**Crystals that contain palladium: density and volume per atom**

For 15 crystals that contain palladium, I give the density and volume per atom below. These are calculated values, obtained with PBE as implemented in VASP. The mean atomic mass is not a calculated result. It follows directly from the formula.

```json
[
  {"crystal": "V3Cd8Pd (P4/mmm)", "mean atomic mass (u)": 97, "density (g/cm³)": 8.2, "volume per atom (Å³)": 19.52},
  {"crystal": "AuPd3SnBi (P3m1)", "mean atomic mass (u)": 141, "density (g/cm³)": 12.3, "volume per atom (Å³)": 18.96},
  {"crystal": "Ag2PdSn (Pm)", "mean atomic mass (u)": 110, "density (g/cm³)": 10.0, "volume per atom (Å³)": 18.26},
  {"crystal": "In3Pd8Bi (P-6m2)", "mean atomic mass (u)": 117, "density (g/cm³)": 11.0, "volume per atom (Å³)": 17.63},
  {"crystal": "Na2Ni3Pd3Ge4 (P6/mmm)", "mean atomic mass (u)": 69, "density (g/cm³)": 6.9, "volume per atom (Å³)": 16.77},
  {"crystal": "KLaPdO3 (C2/m)", "mean atomic mass (u)": 55, "density (g/cm³)": 5.6, "volume per atom (Å³)": 16.56},
  {"crystal": "TiPd2 (I4/mmm)", "mean atomic mass (u)": 87, "density (g/cm³)": 9.3, "volume per atom (Å³)": 15.58},
  {"crystal": "PdPtSi2 (Pmc2_1)", "mean atomic mass (u)": 89, "density (g/cm³)": 9.8, "volume per atom (Å³)": 15.22},
  {"crystal": "CoPd2Si6 (I4/mmm)", "mean atomic mass (u)": 49, "density (g/cm³)": 5.4, "volume per atom (Å³)": 14.99},
  {"crystal": "Pd2Rh (C2/m)", "mean atomic mass (u)": 105, "density (g/cm³)": 11.8, "volume per atom (Å³)": 14.87},
  {"crystal": "LiPd2As (Heusler)", "mean atomic mass (u)": 74, "density (g/cm³)": 8.4, "volume per atom (Å³)": 14.51},
  {"crystal": "Ni2PdRuSi2Ge2 (Pm)", "mean atomic mass (u)": 66, "density (g/cm³)": 7.8, "volume per atom (Å³)": 13.99},
  {"crystal": "Co2Pd2Si3Ge (Pm)", "mean atomic mass (u)": 61, "density (g/cm³)": 7.4, "volume per atom (Å³)": 13.74},
  {"crystal": "ZnPd3O4 (Pm-3n)", "mean atomic mass (u)": 56, "density (g/cm³)": 7.8, "volume per atom (Å³)": 11.87},
  {"crystal": "Ag2PdH4 (I4/mmm)", "mean atomic mass (u)": 47, "density (g/cm³)": 7.1, "volume per atom (Å³)": 10.88}
]
```

Where the mean atomic mass is higher, the volume per atom is usually larger too. Compare Pd2Rh with Na2Ni3Pd3Ge4: Pd2Rh has the higher mean atomic mass (105 u versus 69 u), but a volume per atom (14.87 Å³) that is smaller than that of Na2Ni3Pd3Ge4 (16.77 Å³). For KLaPdO3 and ZnPd3O4, a near match in mean atomic mass (55 u, 56 u) comes with a clear gap in volume per atom (16.56 Å³, 11.87 Å³). I find the largest volume per atom for V3Cd8Pd (19.52 Å³) and the smallest for Ag2PdH4 (10.88 Å³).

As is usual for PBE, volumes come out slightly large and densities slightly low.